For 6 crystals of space group P2/m that contain antimony, the table gives the lattice parameter a and band gap as calculated with r2SCAN in the unnamed code.

| crystal | a (Å) | band gap (eV) |
|---|---|---|
| BaSrCd4Sb4 | 8.024 | 0.3 |
| BaCaCd4Sb4 | 7.920 | 0.3 |
| BaMgCd4Sb4 | 7.861 | 0.0 |
| Li2YSbTe4 | 7.486 | 1.1 |
| Li2YSbTe2Se2 | 7.225 | 0.9 |
| Li2YSbSe4 | 6.915 | 1.4 |

With 8.024 Å, BaSrCd4Sb4 has the largest lattice parameter a of all, while the lattice parameter a of Li2YSbSe4, 6.915 Å, is the smallest in the table. Crystals with a larger lattice parameter a tend to have a smaller band gap, though not without exception. Compare BaSrCd4Sb4 and BaMgCd4Sb4: the first has the larger lattice parameter a, 8.024 Å against 7.861 Å, but its band gap is larger, 0.3 eV against 0.0 eV. Along BaMgCd4Sb4 7.861 Å, BaCaCd4Sb4 7.920 Å, BaSrCd4Sb4 8.024 Å, where a single element moves down its group, the lattice parameter a grows at every step.